**Data brief: work function and net spin moment per atom of films with (100) faces**

The table lists the work function and net spin moment per atom of 8 films with (100) faces, calculated with LDA in SIESTA. The geometries came from an earlier relaxation with PBEsol.

```
crystal        crystal structure                    film  work function (eV)  net moment per atom (μB)
V2Ga4Pb(100)                   –  9 Å, Pb at the surface               4.037                     0.000
MnCoAs(100)                 Pmm2                   5.3 Å               4.269                     1.370
Co2Sb(100)                P4/nmm                   9.3 Å               4.563                     0.612
MnAlGe(100)               P4/nmm                   9.6 Å               4.592                     0.720
Fe3Co(100)                  Pmma                   7.9 Å               4.854                     2.365
FeCo2Pd2(100)               C2/m                  10.9 Å               4.968                     1.395
Ni3Pd(100)                  Pmmn                   8.3 Å               5.354                     0.582
VO2(100)                P4_2/mnm                   6.8 Å               5.819                     0.260
```

Of all entries, VO2(100) gave the largest work function (5.819 eV) and V2Ga4Pb(100) the smallest (4.037 eV). The work function and the net spin moment per atom showed no evident connection across these crystals.